Here we have calculated the Young's modulus, longitudinal speed of sound, Poisson's ratio and Debye temperature for 8 crystals that contain cobalt, using MACE-MPA-0 as the method and MACE as the program, and collected the results in a table.

```
crystal	structure	Young's modulus (GPa)	longitudinal speed of sound (km/s)	Poisson's ratio	elastic Debye temperature (K)
Ti4Co7Si6	Im-3m	284	7.3	0.2364	617.97
TaCo3	Cu3Au type	301	5.7	0.2916	446.49
Mn2FeCo5	I4/mmm	193	5.7	0.3149	439.50
Fe9CoPd2	P4/mmm	185	5.7	0.3292	410.59
MnCoGe2	C2/m	166	4.9	0.2054	406.63
CaMg9FeCo	P-6m2	51	5.1	0.2561	344.23
CoPd2PtGe4	Pm	133	4.5	0.3351	297.59
CoPdGe	P3m1	94	4.3	0.3801	265.34
```

Reading down the column, we find that the Young's modulus is highest for TaCo3, at 301 GPa, and lowest for CaMg9FeCo, at 51 GPa. As a rule of thumb for this table, a higher Young's modulus mostly comes with a higher Debye temperature, even if not every pair of crystals follows it. An exception can be found in TaCo3 and Ti4Co7Si6. With 301 GPa, TaCo3 has a higher Young's modulus than Ti4Co7Si6 with 284 GPa, yet its Debye temperature (446.49 K) is lower than the Debye temperature of Ti4Co7Si6 (617.97 K).